### Table: change in volume per atom, maximum gap near the Fermi level and distance to the site's neighbours for point defects in crystals that contain strontium

What follows are 7 point defects in crystals that contain strontium with their change in volume per atom, maximum gap near the Fermi level and distance to the site's neighbours. Every value comes from our own r2SCAN calculations in the unnamed plane-wave code.

| crystal | crystal structure | defect | change in volume (%) | max. gap near the Fermi level (eV) | mean distance to neighbours (Å) |
|---|---|---|---|---|---|
| Ba3SrH6Se12N2 | P-6 | S-doped, cell of 24 atoms | -0.708 | 0.9 | 1.653 |
| Sr2NbAlO6 | Fm-3m | Ge-doped, cell of 40 atoms | 0.476 | 3.5 | 1.885 |
| BaSrTi2O6 | R3m | Ni-doped, cell of 40 atoms | -1.625 | 0.8 | 1.926 |
| Sr3V2O8 | R-3m | 12.5% Sn | 1.917 | 3.9 | 1.930 |
| SrAl4O7 | C2/c | S-doped, cell of 24 atoms | 3.826 | 4.4 | 2.262 |
| SrTiO3 | I4/mcm | Cl-doped, cell of 40 atoms | 3.452 | 2.4 | 2.309 |
| Sr3SiO | Imma | Ge-doped, cell of 40 atoms | 0.075 | 0.4 | 3.577 |

Crystals with a larger maximum gap near the Fermi level tend to have a larger change in volume per atom as well, though this is a tendency and not a strict rule. An exception to watch for is S-doped Ba3SrH6Se12N2. Its maximum gap near the Fermi level of 0.9 eV is above the 0.4 eV of Ge-doped Sr3SiO, and still its change in volume per atom (-0.708 %) is smaller than that of Ge-doped Sr3SiO (0.075 %). No crystal in the table has a change in volume per atom above that of S-doped SrAl4O7 (3.826 %) or below that of Ni-doped BaSrTi2O6 (-1.625 %).